## Table of volume per atom and band gap on the k-point mesh for crystals of space group Pnma that contain selenium

Calculations with PBE+U in VASP give the volume per atom and band gap on the k-point mesh of 13 crystals of space group Pnma that contain selenium. The table collects the results. A gap below 0.1 eV counts as zero. The column for mean atomic mass is taken from the formula alone, not from the calculations.

| crystal | volume per atom (Å³) | gap on the k-point mesh (eV) | mean atomic mass (u) |
|---|---|---|---|
| GdSeClO3 | 19.96 | 4.4 | 53.3 |
| NiSeO3 | 11.37 | 3.5 | 37.1 |
| MnSeO4 | 14.25 | 1.9 | 33.0 |
| LiVSeO4 | 11.90 | 1.6 | 28.7 |
| BaGd2Se4 | 30.12 | 1.4 | 109.7 |
| EuMnSe2 | 29.20 | 1.3 | 91.2 |
| EuZnSe2 | 26.34 | 1.3 | 93.8 |
| CaGd2Se4 | 27.95 | 1.2 | 95.8 |
| Eu2CdSe3 | 28.82 | 1.1 | 108.9 |
| EuHfSe2S | 25.26 | 0.9 | 104.1 |
| Gd2SeS2 | 23.74 | 0.5 | 91.5 |
| GdErSe3 | 25.00 | 0.4 | 112.3 |
| EuZrSe3 | 26.06 | 0.0 | 96.0 |

Among these crystals, the band gap on the k-point mesh of GdSeClO3 is largest, namely 4.4 eV. That of EuZrSe3 is smallest, namely 0.0 eV. Crystals with a higher mean atomic mass tend to have a smaller band gap on the k-point mesh. The rule is not strict.

BaGd2Se4 is an exception. Its mean atomic mass is higher than that of Gd2SeS2 (109.7 u against 91.5 u). Yet its band gap on the k-point mesh, 1.4 eV, is larger than that of Gd2SeS2, 0.5 eV. On average, the band gap on the k-point mesh is 2.9 eV for the 4 crystals that contain oxygen, and 0.9 eV for the rest.